**Table of minimum optical phonon frequency and Young's modulus for crystals of space group Pmn2_1 that contain silicon**

For 13 crystals of space group Pmn2_1 that contain silicon, this entry gives minimum optical phonon frequency and Young's modulus as obtained from PET-MAD-S 1.6 calculations in UPET.

| crystal | min. optical phonon at Γ (cm⁻¹) | Young's modulus (GPa) |
|---|---|---|
| Zr2SiAs | 72.0 | 129 |
| LaNbSi2 | 96.5 | 162 |
| Ag2SiSn | 45.9 | 36 |
| LaTiSi2 | 89.6 | 145 |
| ZrPtSi2 | 101.9 | 173 |
| Hf2SiC | 89.7 | 223 |
| HfIrSi2 | 91.2 | 169 |
| HfPtSi2 | 75.5 | 159 |
| YNbSi2 | 124.2 | 192 |
| MgAl2InSi2 | 71.4 | 52 |
| Ti2SiSn | 77.9 | 120 |
| Zr2SiGe | 117.0 | 191 |
| ZrIrSi2 | 97.6 | 164 |

The minimum optical phonon frequency and the Young's modulus mostly rise together in this table. ZrPtSi2 runs against this tendency: its minimum optical phonon frequency of 101.9 cm⁻¹ is higher than that of Hf2SiC (89.7 cm⁻¹), yet its Young's modulus, 173 GPa, is lower than the 223 GPa of Hf2SiC. Close in minimum optical phonon frequency at 72.0 cm⁻¹ and 71.4 cm⁻¹, Zr2SiAs and MgAl2InSi2 stand well apart in Young's modulus, at 129 GPa and 52 GPa.